Table: elastic constant C33 and Young's modulus for crystals of space group P4/mmm

The table below lists the elastic constant C33 and Young's modulus of 10 crystals of space group P4/mmm, all calculated with PET-OMat-S in UPET.

```
crystal     C33 (GPa)  Young's modulus (GPa)
TaW2Mo          419.1                    259
WSeO2           297.4                    220
Mn6AlAuC2       295.5                    195
Al4Ni5Cu        190.9                    152
Al4Ni3Cu        187.5                    176
HfTaRu4Si4      318.1                    176
TiCu2Au         177.1                     97
Mg6AgAu          56.7                     54
V2FeAu          205.5                     90
Mn3Zn2In         90.8                    108
```

TaW2Mo comes out with the highest Young's modulus, at 259 GPa, while Mg6AgAu has the lowest Young's modulus, at 54 GPa. There is a rough trend that the elastic constant C33 is higher where the Young's modulus is higher. Al4Ni3Cu and V2FeAu do not follow this. The Young's modulus of Al4Ni3Cu is higher (176 GPa versus 90 GPa), but its elastic constant C33 of 187.5 GPa is lower than the 205.5 GPa of V2FeAu.